Films with (110) faces, calculated work function and surface energy

We calculated work function and surface energy for 7 films with (110) faces with LDA, using CP2K. The table gives the results.

| crystal | crystal structure | film | work function (eV) | surface energy (J/m²) |
|---|---|---|---|---|
| Sn(110) | I4_1/amd | 12.4 Å | 4.68 | 0.7 |
| Al4Cu(110) | Immm | 9.0 Å | 4.07 | 1.0 |
| MgIn(110) | P4/mmm | 6.9 Å | 4.08 | 0.7 |
| ZrAlC2(110) | P4/mmm | 9.1 Å | 4.48 | 1.4 |
| Al2CoNi(110) | P4/mmm | 9.9 Å | 4.92 | 2.2 |
| CoNiMo2(110) | Pmmm | 8.6 Å | 5.34 | 3.0 |
| NiSi(110) | Pmmn | 4.4 Å | 5.10 | 1.4 |

Where the work function is larger, the surface energy is mostly higher as well. The trend does not hold for Sn(110) and Al4Cu(110). With 4.68 eV against 4.07 eV, the work function of Sn(110) is larger, while its surface energy, 0.7 J/m² against 1.0 J/m², is lower. Separating the 3 crystals that contain nickel gives a mean work function of 5.12 eV for them and 4.33 eV for the rest.